**Calculated density, lattice parameter a and density of states near the Fermi level for crystals of space group P-3m1 that contain platinum**

The table lists density, lattice parameter a and density of states near the Fermi level for 6 crystals of space group P-3m1 that contain platinum. All values were calculated with PBE in ABINIT.

| crystal | density (g/cm³) | a (Å) | DOS within 0.2 eV of the Fermi level (states/eV per atom) |
|---|---|---|---|
| Ga3Pt2 | 11.7 | 4.308 | 0.23 |
| ZnPtGe2 | 9.0 | 4.090 | 0.42 |
| Al3Pt2 | 9.6 | 4.242 | 0.18 |
| ZnPtSn2 | 9.5 | 4.389 | 0.41 |
| ZnGa2Pt | 9.1 | 4.033 | 0.46 |
| Pt2Si3 | 9.7 | 4.004 | 0.45 |

Lattice parameter a spans from 4.004 Å for Pt2Si3 to 4.389 Å for ZnPtSn2. So ZnPtSn2 has the largest lattice parameter a and Pt2Si3 the smallest lattice parameter a. Look at lattice parameter a and density of states near the Fermi level side by side. A larger lattice parameter a usually comes with a lower density of states near the Fermi level. Take ZnPtSn2 and Al3Pt2. ZnPtSn2 has the larger lattice parameter a, 4.389 Å against 4.242 Å. But its density of states near the Fermi level is higher, 0.41 states/eV per atom against 0.18 states/eV per atom.

With PBE, volumes tend to be slightly too large. The densities are then slightly too low.